The band gaps of crystals with the cubic perovskite structure

This table brings together 17 crystals with the cubic perovskite structure and their band gaps. The numbers come from G0W0@LDA calculations run in ABINIT 10.8.3. Before these calculations, all structures were relaxed with PBE. The mean atomic mass is not a result of the calculations. It follows directly from the formula.

<table>
<tr><th>crystal</th><th>mean atomic mass (u)</th><th>band gap (eV)</th></tr>
<tr><td>TlCdCl3</td><td>85</td><td>3.65</td></tr>
<tr><td>LiZnF3</td><td>26</td><td>2.74</td></tr>
<tr><td>RbHgF3</td><td>69</td><td>2.55</td></tr>
<tr><td>CsPbI3</td><td>144</td><td>2.24</td></tr>
<tr><td>CsPbBr3</td><td>116</td><td>2.80</td></tr>
<tr><td>PbTiO3</td><td>61</td><td>2.81</td></tr>
<tr><td>RbMgF3</td><td>33</td><td>11.09</td></tr>
<tr><td>CaZrO3</td><td>36</td><td>5.12</td></tr>
<tr><td>SrTiO3</td><td>37</td><td>3.27</td></tr>
<tr><td>NaTaO3</td><td>50</td><td>3.83</td></tr>
<tr><td>SrSnO3</td><td>51</td><td>2.62</td></tr>
<tr><td>LiCdF3</td><td>35</td><td>3.95</td></tr>
<tr><td>CaSiO3</td><td>23</td><td>5.70</td></tr>
<tr><td>CaLiF3</td><td>21</td><td>10.59</td></tr>
<tr><td>BaLiF3</td><td>40</td><td>10.16</td></tr>
<tr><td>LiMgF3</td><td>18</td><td>7.29</td></tr>
<tr><td>SnPbO3</td><td>75</td><td>2.44</td></tr>
</table>

No crystal here goes above the band gap of RbMgF3, which is 11.09 eV, or below that of CsPbI3, which is 2.24 eV. The mean atomic mass and the band gap mostly pull in opposite directions here: a higher mean atomic mass usually comes with a smaller band gap. NaTaO3 goes against this: its mean atomic mass is higher than that of LiZnF3 (50 u against 26 u), yet its band gap is larger (3.83 eV against 2.74 eV).